Listed below are 12 phosphorus-doped crystals with their substitution energy and maximum gap near the Fermi level, as calculated with r2SCAN+rVV10 in the unnamed plane-wave code.

```
crystal     crystal structure                     defect  substitution energy (eV)  max. gap near the Fermi level (eV)
Sc2O3                    C2/m  P-doped, cell of 45 atoms                     8.188                                 1.3
TiO2                 I4_1/amd  P-doped, cell of 30 atoms                     5.227                                 2.5
InCuO2                   R-3m  P-doped, cell of 28 atoms                     4.951                                 0.8
Cu2ZnSnS4                 I-4  P-doped, cell of 32 atoms                     3.750                                 0.2
ZnO                  wurtzite  P-doped, cell of 48 atoms                     2.642                                 1.2
WMoS4                   P-3m1  P-doped, cell of 48 atoms                     1.950                                 0.4
Mo3TeSeS4                  Cm  P-doped, cell of 45 atoms                     1.716                                 0.8
W4SeS7                   P3m1  P-doped, cell of 48 atoms                     1.343                                 0.7
GeSnBi4Te8               C2/m  P-doped, cell of 28 atoms                     1.204                                 0.7
WMo2Te4Se2               P3m1  P-doped, cell of 63 atoms                     0.513                                 0.3
Nb2FePtSn2              I-42d  P-doped, cell of 24 atoms                     0.263                                 0.7
GeO2                 P4_12_12  P-doped, cell of 24 atoms                     0.204                                 4.0
```

In these data, the substitution energy did not follow the maximum gap near the Fermi level in any recognisable way. A mean substitution energy of 4.242 eV was found for the 5 crystals that contain oxygen, compared with 1.534 eV for the remainder. The defects were taken as neutral, and their energies were given for atoms exchanged with the pure elements.